### Properties of films that contain silver: electron affinity, ionisation energy and minimum direct gap

Using GPAW, the electron affinity, ionisation energy and minimum direct gap of 9 films that contain silver were calculated with PBEsol. The results are tabulated below. The crystal structures had been relaxed beforehand with PBE.

| crystal | crystal structure | film | electron affinity (eV) | ionisation energy (eV) | minimum direct gap (eV) |
|---|---|---|---|---|---|
| AgIO4(110) | I-42m | 14.7 Å | 6.4 | 6.734 | 0.64 |
| LiAg3Cl4(100) | C2/m | 19.1 Å | 4.6 | 6.027 | 1.45 |
| AlAgSeS(010) | Cc | 12.5 Å | 4.2 | 5.808 | 1.74 |
| NaAgSe(110) | – | 10 Å, Ag at the surface | 5.1 | 5.563 | 0.52 |
| CuAgBr2(11-20) | P3m1 | 8.3 Å | 4.1 | 5.338 | 1.24 |
| AgInTe2(100) | P-42_1m | 3.7 Å | 4.4 | 4.944 | 0.82 |
| Tl2Ag2AsCl(100) | Pmn2_1 | 4.6 Å | 3.4 | 4.633 | 1.27 |
| SrAgSeF(100) | P4/nmm | 4.2 Å | 3.4 | 4.476 | 1.06 |
| BaAg2S2(11-20) | P-3m1 | 8.8 Å | 3.1 | 4.120 | 0.99 |

Of the listed crystals, AgIO4(110) has the largest electron affinity, at 6.4 eV, and BaAg2S2(11-20) the smallest, at 3.1 eV. Crystals with a larger electron affinity mostly have a higher ionisation energy as well. One exception is given by NaAgSe(110) and LiAg3Cl4(100), with values of electron affinity of 5.1 eV and 4.6 eV and values of ionisation energy of 5.563 eV and 6.027 eV. Here the crystal with the larger electron affinity, NaAgSe(110), has the lower ionisation energy.